Below are 9 films with (110) faces with their density of states near the Fermi level and mean nearest-neighbour distance, each calculated in VASP 6.6.1 using PBEsol.

```
crystal         crystal structure                     film  DOS within 0.2 eV of the Fermi level (states/eV per atom)  mean nearest-neighbour distance (Å)
Cs(110)                       fcc                    8.1 Å                                                        1.2                                5.365
CsRb3(110)                  Fm-3m                   16.0 Å                                                        1.0                                4.875
Fe3Sn(110)                  Fm-3m                    4.2 Å                                                        0.9                                2.454
Hf2Al3Co5(110)                  –  10 Å, Hf at the surface                                                        0.8                                2.432
HfBeCo2(110)                    –   9 Å, Be at the surface                                                        0.7                                2.310
In2Pt(110)           antifluorite                    6.8 Å                                                        0.7                                2.729
MnAlNi2(110)                    –   8 Å, Mn at the surface                                                        0.6                                2.420
AlGaNiPd(110)                P4mm                    6.2 Å                                                        0.5                                2.483
Ga3In2N5(110)                   –   8 Å, In at the surface                                                        0.1                                2.082
```

Crystals with a higher density of states near the Fermi level tend to have a larger mean nearest-neighbour distance as well. Not every pair follows the rule. The density of states near the Fermi level of HfBeCo2(110) is higher than that of AlGaNiPd(110), 0.7 states/eV per atom against 0.5 states/eV per atom, yet its mean nearest-neighbour distance, 2.310 Å, is smaller than that of AlGaNiPd(110), 2.483 Å.

A further exception involves Fe3Sn(110) and In2Pt(110). Of the two, Fe3Sn(110) has the higher density of states near the Fermi level (0.9 states/eV per atom versus 0.7 states/eV per atom) and yet the smaller mean nearest-neighbour distance (2.454 Å versus 2.729 Å). The mean nearest-neighbour distance is largest for Cs(110), at 5.365 Å, and smallest for Ga3In2N5(110), at 2.082 Å.